The table lists the change in volume per atom, distance to the site's neighbours and density of states near the Fermi level of 11 point defects in crystals that contain titanium, calculated with PBE in VASP 6.6.1.

| crystal | crystal structure | defect | change in volume (%) | mean distance to neighbours (Å) | DOS within 0.4 eV of the Fermi level (states/eV per atom) |
|---|---|---|---|---|---|
| Hf2Ti2C3N | R-3m | Mn-doped, cell of 32 atoms | -0.9 | 2.1784 | 0.18 |
| TiTa3C4 | Pm-3m | 12.5% W | 0.1 | 2.2373 | 0.29 |
| Ti | hcp | Zr-doped, cell of 36 atoms | 1.0 | 2.9599 | 1.26 |
| TiSi | Pnma | 6.25% Ta | 0.1 | 2.6525 | 0.42 |
| TiHClO | Pmm2 | 12.5% S | -0.4 | 2.2846 | 0.39 |
| Ti3VSi2Ge2 | Pmmm | 25% Al, −1.6% biaxial strain in the (001) plane | 0.8 | 2.7877 | 0.71 |
| Ti3AlC2 | P6_3/mmc | 8.33% P | 2.4 | 2.3162 | 0.35 |
| TiAl4Cu | I-4m2 | Ag-doped, cell of 24 atoms | 1.9 | 2.8273 | 0.46 |
| TiSi2 | Fddd | 8.33% V | -0.9 | 2.6496 | 0.35 |
| TiMoN2 | P-6m2 | 5.56% C, +0.8% biaxial strain in the (0001) plane | 0.2 | 2.1757 | 0.36 |
| Ti3Al2W3C4 | P-3m1 | 16.7% Zr | 2.1 | 2.3205 | 0.41 |

As a rule, though not always, a higher density of states near the Fermi level comes with a larger distance to the site's neighbours. Compare TiHClO with 12.5% S and TiSi2 with 8.33% V: the density of states near the Fermi level is higher for TiHClO with 12.5% S (0.39 states/eV per atom as opposed to 0.35 states/eV per atom), yet the distance to the site's neighbours of TiHClO with 12.5% S is smaller, at 2.2846 Å against 2.6496 Å.